# Volume per atom, lattice parameter c and formation energy of crystals of space group I-4 that contain tellurium, calculated values

The table lists 8 crystals of space group I-4 that contain tellurium. For each, the volume per atom, lattice parameter c and formation energy come from PBEsol calculations run in CP2K 2026.2.

| crystal | volume per atom (Å³) | c (Å) | formation energy (eV/atom) |
|---|---|---|---|
| AlGaAg2Te4 | 30.808 | 12.21 | -0.2445 |
| LiZnPTe4 | 30.630 | 10.33 | -0.2465 |
| Au2SnPbTe4 | 36.366 | 13.43 | 0.0287 |
| Li2SnPbTe4 | 36.527 | 13.50 | -0.3825 |
| ZnAu2GeTe4 | 29.965 | 12.33 | -0.0524 |
| LiCuHgPbTe4 | 32.479 | 12.47 | -0.3257 |
| Li2AlInTe4 | 31.504 | 12.28 | -0.5997 |
| Ag2SnPbTe4 | 36.931 | 13.58 | -0.0224 |

Crystals with a larger volume per atom mostly have a larger lattice parameter c as well, though not without exceptions. An exception is AlGaAg2Te4: its volume per atom is larger than that of ZnAu2GeTe4 (30.808 Å³ against 29.965 Å³), yet its lattice parameter c is smaller (12.21 Å against 12.33 Å). Ag2SnPbTe4 has the largest lattice parameter c in the table (13.58 Å). The smallest lattice parameter c belongs to LiZnPTe4 (10.33 Å).